The table below lists the calculated gap between filled and empty levels and maximum atomic spin moment of 8 point defects in crystals that contain indium, obtained with r2SCANh in VASP. Before these calculations, all structures were relaxed with a different method, r2SCAN.

| crystal | crystal structure | defect | gap between filled and empty levels (eV) | max. spin moment of an atom (μB) |
|---|---|---|---|---|
| TaInO4 | P2/c | 6.25% P | 1.765 | 0.34 |
| ScAlInN3 | P3m1 | N interstitial, cell of 49 atoms | 1.597 | 0.41 |
| ScGa2InO6 | R3 | Ga vacancy (site 2 of 2), cell of 39 atoms | 1.499 | 0.57 |
| InAgS2 | I-42d | Pt-doped, cell of 32 atoms | 0.739 | 0.57 |
| AlInAs2 | R3m | In vacancy, cell of 27 atoms | 0.429 | 0.31 |
| In2Si2O7 | C2/m | Zn-doped, cell of 33 atoms | 0.000 | 0.18 |
| Al3GaInP5 | R3m | P vacancy (site 2 of 5), cell of 29 atoms | 0.000 | 0.08 |
| Al4In2P5N | Cm | P-on-Al antisite (site 3 of 4), cell of 24 atoms | 0.000 | 0.00 |

The 4 crystals that contain aluminium have a mean maximum atomic spin moment of 0.20 μB. The others average 0.41 μB. As a rule, though not without exceptions, a larger gap between filled and empty levels goes together with a larger maximum atomic spin moment in this table. Compare TaInO4 with 6.25% P with Pt-doped InAgS2. With 1.765 eV against 0.739 eV, TaInO4 with 6.25% P has the larger gap between filled and empty levels, and still its maximum atomic spin moment is smaller: 0.34 μB against 0.57 μB.